Results for crystals that contain barium: minimum direct gaps

The table below lists the minimum direct gaps of 15 crystals that contain barium, calculated with HSE06 in VASP. All calculations were performed on structures that had been relaxed beforehand with r2SCAN. The mean atomic mass is obtained from the composition and does not depend on the calculations.

```
crystal              minimum direct gap (eV)  mean atomic mass (u)
BaGaBO4 (Pnma)                         5.463                  40.3
BaSe3 (P-42_1m)                        2.015                  93.6
Ba2ZrSnO6 (P4/mmm)                     4.203                  58.1
BaPbPI (Pmm2)                          1.465                 125.6
BaCuSb (P6_3/mmc)                      0.640                 107.5
BaSr2Hf3O9 (P4/mmm)                    5.567                  66.1
BaSrZr2O6 (P4/mmm)                     5.124                  50.3
Ba2MgWS6 (Fm-3m)                       0.476                  67.5
Ba2HfTiO6 (Amm2)                       4.516                  59.7
BaZrSe3 (Pnma)                         1.055                  93.1
BaMg2Sb2 (P-3m1)                       2.100                  85.9
Ba3HfTi2O9 (Amm2)                      4.445                  55.3
BaSrZrTiO6 (P4mm)                      3.592                  46.0
BaO2 (Pa-3)                            4.413                  56.4
BaTi2SnO6 (Amm2)                       3.064                  44.8
```

At the two ends of the range in minimum direct gap are Ba2MgWS6, with 0.476 eV, and BaSr2Hf3O9, with 5.567 eV. There is a general tendency for the minimum direct gap to be smaller in crystals with a higher mean atomic mass. The tendency does not hold for BaSr2Hf3O9 and BaTi2SnO6: with 66.1 u the mean atomic mass of BaSr2Hf3O9 is higher than the 44.8 u of BaTi2SnO6, while the minimum direct gap of BaSr2Hf3O9, 5.567 eV, is larger than that of BaTi2SnO6, 3.064 eV. Averaged over the 9 crystals that contain oxygen, the minimum direct gap is 4.487 eV. For the others, the average is 1.292 eV.